For each of 8 zirconium-doped crystals, the workflow calculated the distance to the site's neighbours, substitution energy and change in volume per atom with PET-MAD-S 1.6, using UPET. The results are collected in the following table.

| crystal | crystal structure | defect | mean distance to neighbours (Å) | substitution energy (eV) | change in volume (%) |
|---|---|---|---|---|---|
| ThPdSn | half-Heusler | Zr-doped, cell of 24 atoms | 2.815 | 0.954 | -2.2 |
| BaSr2Ti3O9 | P-3m1 | Zr-doped, cell of 30 atoms | 2.069 | -0.451 | 2.9 |
| LaB6 | Pm-3m | Zr-doped, cell of 28 atoms | 3.120 | 3.021 | -1.5 |
| TiSi2 | P6_222 | Zr-doped, cell of 27 atoms | 2.750 | 0.326 | 2.4 |
| TiTaAl6 | Cmmm | Zr-doped, cell of 32 atoms | 2.861 | -0.157 | 1.4 |
| Hf2CN | R-3m | Zr-doped, −0.5% biaxial strain in the (0001) plane, cell of 32 atoms | 2.312 | 0.001 | 0.2 |
| CaMg2 | P6_3/mmc | Zr-doped, cell of 36 atoms | 3.570 | 1.186 | -2.8 |
| Sc5Si3 | P6_3/mcm | Zr-doped, cell of 48 atoms | 2.845 | 0.133 | 0.0 |

Across the table, crystals with a larger change in volume per atom mostly have a lower substitution energy, although the link is not strict. One exception is Zr-doped TiSi2 compared with Zr-doped Hf2CN. Although the change in volume per atom of Zr-doped TiSi2 is larger, at 2.4 % against 0.2 %, its substitution energy of 0.326 eV is higher than the 0.001 eV of Zr-doped Hf2CN. Each defect is neutral, and its energy is for atoms exchanged with the pure elements.